# Table of density of states near the Fermi level and Fermi velocity for crystals that contain nickel

The table below contains 17 crystals that contain nickel, together with their density of states near the Fermi level and Fermi velocity as calculated in FLEUR with WC. Before these calculations, the structures were relaxed with PBEsol. The mean atomic mass follows from the chemical formula alone and is not a result of the calculations.

```
crystal    structure  mean atomic mass (u)  DOS within 0.2 eV of the Fermi level (states/eV per atom)  mean Fermi velocity (×10⁵ m/s)
NiSi       CsCl type                    43                                                       0.28                             7.0
NiPdSiGe        P4mm                    66                                                       0.29                             6.6
MgInNi2      Heusler                    64                                                       0.59                             5.8
ZrNi       CsCl type                    75                                                       1.12                             4.5
Fe2NiPt         Pmmm                    91                                                       0.63                             4.1
Ni2SeS          P3m1                    57                                                       0.83                             4.0
LuNi2Sn      Heusler                   103                                                       0.64                             4.0
FeNiPd          Imm2                    74                                                       0.72                             3.8
ScNi2Sn      Heusler                    70                                                       0.64                             3.8
HfGaNi2      Heusler                    91                                                       0.70                             3.6
FeCoNiPt        P2/m                    92                                                       0.87                             3.3
MnFeNi          P3m1                    56                                                       1.28                             2.8
FeCoNi          Imm2                    58                                                       1.13                             2.4
FeCoNi          P3m1                    58                                                       1.30                             2.4
MnNi3     Cu3Au type                    58                                                       1.15                             2.4
TiNi         WC type                    53                                                       1.35                             2.2
MnNi2Pt         Pmmm                    92                                                       1.42                             2.1
```

The density of states near the Fermi level broadly runs against the Fermi velocity: where the Fermi velocity is higher, the density of states near the Fermi level is mostly lower. The tendency does not hold for every pair. For ZrNi, the Fermi velocity is higher than for ScNi2Sn (4.5 ×10⁵ m/s and 3.8 ×10⁵ m/s), but the density of states near the Fermi level is higher (1.12 states/eV per atom and 0.64 states/eV per atom). The Fermi velocity ranges from 2.1 ×10⁵ m/s for MnNi2Pt to 7.0 ×10⁵ m/s for NiSi.